Listed are 9 mercury-doped crystals with their density of states near the Fermi level, substitution energy and change in volume per atom, as calculated in VASP with r2SCAN.

| crystal | crystal structure | defect | DOS within 0.4 eV of the Fermi level (states/eV per atom) | substitution energy (eV) | change in volume (%) |
|---|---|---|---|---|---|
| Ag2O | CdI2 type | Hg-doped, cell of 27 atoms | 0.497 | −0.4 | 1.0 |
| TiAl2 | I4_1/amd | Hg-doped, cell of 24 atoms | 0.426 | 1.0 | 1.4 |
| InSb | Cmcm | Hg-doped, cell of 24 atoms | 0.374 | 0.3 | 0.2 |
| NbAl10W | P312 | Hg-doped, cell of 48 atoms | 0.370 | 2.0 | 1.2 |
| GaCuS2 | R-3m | Hg-doped, cell of 28 atoms | 0.354 | 1.7 | 2.3 |
| Al5Co2 | P6_3/mmc | Hg-doped, cell of 28 atoms | 0.333 | 2.5 | 2.6 |
| TiAl6Mo | P4/mmm | Hg-doped, cell of 32 atoms | 0.305 | 1.3 | 1.4 |
| Ga2Au | antifluorite | Hg-doped, cell of 24 atoms | 0.294 | 0.8 | 2.1 |
| AlB2 | P6/mmm | Hg-doped, cell of 24 atoms | 0.144 | 4.3 | 5.9 |

A tendency showed between change in volume per atom and substitution energy: the two mostly rose together. Hg-doped Ga2Au and Hg-doped NbAl10W did not fit the tendency. Hg-doped Ga2Au had the larger change in volume per atom, 2.1 % against 1.2 %, and still the lower substitution energy, 0.8 eV against 2.0 eV. The defects are neutral, and their energies are for atoms exchanged with the pure elements.